# Computed surface energy, mean nearest-neighbour distance and work function for films with (001) faces

For 12 films with (001) faces, the surface energy, mean nearest-neighbour distance and work function were calculated with PBEsol in GPAW. The values are collected in the following table.

| crystal | crystal structure | film | surface energy (J/m²) | mean nearest-neighbour distance (Å) | work function (eV) |
|---|---|---|---|---|---|
| CeTe(001) | rock salt | 6.2 Å | 0.5 | 3.133 | 3.269 |
| W2Mo(001) | I4/mmm | 18.9 Å | 4.4 | 2.684 | 4.207 |
| IrW(001) | Pmma | 4.8 Å | 2.8 | 2.649 | 5.224 |
| GaRu2Bi(001) | P2_1 | 15.2 Å | 1.0 | 2.571 | 4.311 |
| CoCuTe4(001) | P2_1/c | 12.7 Å | 0.5 | 2.522 | 4.641 |
| HfSi2(001) | Cmcm | 7.3 Å | 1.7 | 2.514 | 4.345 |
| RuGe(001) | P2_13 | 7.2 Å | 1.9 | 2.465 | 4.717 |
| TiSi(001) | Pnma | 7.4 Å | 2.7 | 2.445 | 4.119 |
| FeNi(001) | Pmma | 12.9 Å | 2.4 | 2.444 | 4.625 |
| Ga3Fe(001) | P4_2/mnm | 9.7 Å | 1.9 | 2.390 | 4.526 |
| NbC(001) | rock salt | 4.4 Å | 1.8 | 2.122 | 3.470 |
| RuO2(001) | Pa-3 | 9.6 Å | 1.8 | 1.916 | 5.092 |

The work function and the mean nearest-neighbour distance show no clear relation in this table. Of all entries, IrW(001) shows the largest work function and CeTe(001) the smallest, with values of 5.224 eV and 3.269 eV.